**Calculated minimum direct gap and mean nearest-neighbour distance for crystals that contain oxygen**

This table gives calculated minimum direct gap and mean nearest-neighbour distance of 16 crystals that contain oxygen. The calculations were done with r2SCAN+rVV10 in the unnamed code.

| crystal | structure | minimum direct gap (eV) | mean nearest-neighbour distance (Å) |
|---|---|---|---|
| Lu2Ge2O7 | Fd-3m | 4.53 | 1.955 |
| SrHfSnPbO6 | Pmmm | 4.01 | 2.204 |
| LiNbO3 | C2/m | 4.00 | 1.974 |
| CdMoTeO6 | P-42_1m | 3.54 | 1.862 |
| Ba2TiSnO6 | P4mm | 3.51 | 2.133 |
| TiZn2GeO6 | R3 | 3.35 | 1.895 |
| HfPbO3 | cubic perovskite | 2.87 | 2.231 |
| ZrHfPb2O6 | P4/mmm | 2.85 | 2.234 |
| ScAl2InO6 | P2_1/c | 2.83 | 1.834 |
| ScPb2SbO6 | P4/mmm | 2.74 | 2.151 |
| Li2ZrWO6 | P4/m | 2.62 | 2.014 |
| ZnMoO4 | P2/c | 2.54 | 1.849 |
| SrLi2Nb2O7 | I4/mmm | 2.47 | 2.026 |
| ZnMoO4 | I4_1/a | 2.17 | 1.829 |
| ZnCdO2 | P3m1 | 0.37 | 2.009 |
| ZnCdO2 | R3m | 0.17 | 2.030 |

Lu2Ge2O7 has the largest minimum direct gap in the table (4.53 eV), and ZnCdO2 (R3m) has the smallest minimum direct gap (0.17 eV). Across these crystals, the minimum direct gap varies without a clear dependence on the mean nearest-neighbour distance. The mean nearest-neighbour distance hardly separates Li2ZrWO6 (2.014 Å) from ZnCdO2 (P3m1) (2.009 Å), while the minimum direct gap does, with 2.62 eV against 0.37 eV. Splitting the table by whether the crystals contain cadmium gives a mean minimum direct gap of 1.36 eV for those 3 and 3.11 eV for the others.